Here we look at 14 crystals that contain zinc. For each one, the table gives the bulk modulus, shear modulus, mean nearest-neighbour distance and density, calculated with SevenNet-0 using SevenNet.

```
crystal               bulk modulus (GPa)  shear modulus (GPa)  mean nearest-neighbour distance (Å)  density (g/cm³)
ZnPd3O4 (Pm-3n)                      163                 16.1                                 2.09             7.79
Zn3Cu2O5 (R3m)                       127                 26.2                                 1.98             5.52
MgZn4CdO6 (Cm)                       122                 35.7                                 2.01             5.24
MgZn2CdO4 (I-42m)                    117                 34.9                                 2.03             5.12
CaZn5O6 (R3)                         113                 32.7                                 2.02             4.88
ZnCd3O4 (P-43m)                      102                 23.4                                 2.10             6.14
MnZnCo2F8 (Pm)                        84                 25.9                                 2.07             4.28
Li4MgZnSiGeO8 (Pm)                    83                 41.4                                 1.81             3.30
Zn2SeS (R3m)                          64                 25.9                                 2.39             4.59
MgZn3Se4 (P3m1)                       54                 20.8                                 2.50             4.55
MgZn2Cd3Se2S4 (P3m1)                  53                 16.6                                 2.48             4.33
KMg3ZnAsO3 (Amm2)                     52                 21.5                                 2.14             2.98
LaZn (CsCl type)                      50                 13.5                                 3.26             6.39
Na2MnZnAs2 (P-4m2)                    26                 12.2                                 2.76             4.20
```

As a rule, crystals with a larger mean nearest-neighbour distance have a lower bulk modulus, though the rule does not hold in every case. We can see an exception when we compare ZnPd3O4 with Li4MgZnSiGeO8. ZnPd3O4 has the larger mean nearest-neighbour distance (2.09 Å against 1.81 Å), and yet its bulk modulus of 163 GPa is higher than the 83 GPa of Li4MgZnSiGeO8.